The table below gives maximum gap near the Fermi level, defect formation energy and maximum atomic spin moment for 9 point defects in crystals that contain sodium. All values were obtained from PBE calculations carried out in VASP.

```
crystal	crystal structure	defect	max. gap near the Fermi level (eV)	defect formation energy (eV)	max. spin moment of an atom (μB)
NaAlO2	R-3m	Na-on-Al antisite, +1.2% biaxial strain in the (0001) plane, cell of 28 atoms	4.58	8.1	0.197
K2NaCl3	P-3m1	Cl vacancy (next to 3 K and 3 Na), −1.2% biaxial strain in the (0001) plane, cell of 23 atoms	3.91	4.4	0.011
NaLiNb2O6	R3	Li vacancy, cell of 39 atoms	2.99	4.8	0.064
Na5ReO6	C2/m	Na vacancy (site 1 of 3), cell of 35 atoms	2.15	3.8	0.126
K3NaCr2O8	P-3m1	Cr vacancy, cell of 27 atoms	1.74	14.5	1.353
NaMnO2	P2/c	O interstitial, cell of 33 atoms	1.41	1.6	3.474
NaLiCr2O4	P-1	Cr vacancy, cell of 31 atoms	0.85	3.7	2.692
NaLiS2	P3m1	S-on-Li antisite (site 2 of 4), cell of 48 atoms	0.69	3.7	0.329
Na2FeO4	Cmcm	O vacancy (4-fold site), cell of 27 atoms	0.39	1.5	1.602
```

A larger maximum atomic spin moment is mostly accompanied by a smaller maximum gap near the Fermi level in this set, though not in every case. The Na-on-Al antisite in NaAlO2 runs against this trend. Its maximum atomic spin moment is larger than that of the Li vacancy in NaLiNb2O6 (0.197 μB against 0.064 μB), yet its maximum gap near the Fermi level is larger (4.58 eV against 2.99 eV). The values of the maximum atomic spin moment span a range between the Cl vacancy in K2NaCl3, at 0.011 μB, and the O interstitial in NaMnO2, at 3.474 μB. Only neutral defects are considered, and the pure elements serve as the source and sink for the exchanged atoms.